**Results for crystals of three elements: formation energy and volume per atom**

The table below lists the formation energy and volume per atom of 10 crystals of three elements, all calculated with PET-OMAD-S in UPET 0.3.1.

| crystal | structure | formation energy (eV/atom) | volume per atom (Å³) |
|---|---|---|---|
| Sr2PH | P3m1 | -0.8070 | 28.8 |
| W2Si3C5 | I-4m2 | 0.1716 | 11.3 |
| MgAg6Cl8 | Fm-3m | -0.7180 | 21.3 |
| Al3Sb2P | Imm2 | -0.2373 | 25.8 |
| GaIn3P4 | R3m | -0.2288 | 24.1 |
| NbVC2 | Fd-3m | -0.5323 | 9.9 |
| TlSbTe2 | R-3m | -0.2003 | 32.2 |
| RbNbS3 | Amm2 | -1.0331 | 23.5 |
| Cu6GeSn | Pmm2 | -0.0173 | 13.0 |
| TiNb2Si6 | C222 | -0.6605 | 14.2 |

At one end of the range is TlSbTe2, whose volume per atom is largest in the table at 32.2 Å³, and at the other end is NbVC2, whose volume per atom is smallest, at 9.9 Å³. In this table the formation energy and the volume per atom show no clear relation to each other. Taking the mean volume per atom of the 3 crystals that contain phosphorus gives 26.2 Å³, and the same mean for all the others gives 17.9 Å³.